### Table of surface energy and mean nearest-neighbour distance for films with (110) faces that contain silicon

This table covers 10 films with (110) faces that contain silicon. Its columns give the surface energy and mean nearest-neighbour distance. The numbers come from PBEsol calculations run in the unnamed plane-wave code.

| crystal | crystal structure | film | surface energy (J/m²) | mean nearest-neighbour distance (Å) |
|---|---|---|---|---|
| HfPtSi(110) | Pnma | 8.3 Å | 2.43 | 2.4850 |
| CoNiSi4(110) | C2/m | 10.8 Å | 2.07 | 2.2745 |
| Si4GeC(110) | P-1 | 13.8 Å | 1.94 | 2.0055 |
| WSiO4(110) | I4_1md | 4.3 Å | 0.92 | 1.7271 |
| CoSi2(110) | fluorite | 9.4 Å | 2.00 | 2.2848 |
| SiS2(110) | I-42d | 9.7 Å | 0.70 | 2.0846 |
| TiRu2Si(110) | Heusler | 10.5 Å | 2.77 | 2.5258 |
| NiSi2(110) | fluorite | 11.4 Å | 1.33 | 2.2957 |
| TiTaSi4(110) | F222 | 6.2 Å | 2.75 | 2.4405 |
| HfTiSi4(110) | F222 | 6.3 Å | 2.38 | 2.4817 |

There is a tendency in the table. Crystals with a higher surface energy generally show a larger mean nearest-neighbour distance. It holds for most crystals, but not necessarily for all. The trend has exceptions, and CoNiSi4(110) and NiSi2(110) are one example. CoNiSi4(110) has a higher surface energy than NiSi2(110) (2.07 J/m² versus 1.33 J/m²). Still, the mean nearest-neighbour distance of CoNiSi4(110) is smaller (2.2745 Å versus 2.2957 Å). Which crystal has the largest mean nearest-neighbour distance? The answer is TiRu2Si(110), with 2.5258 Å. The smallest mean nearest-neighbour distance is found for WSiO4(110), with 1.7271 Å.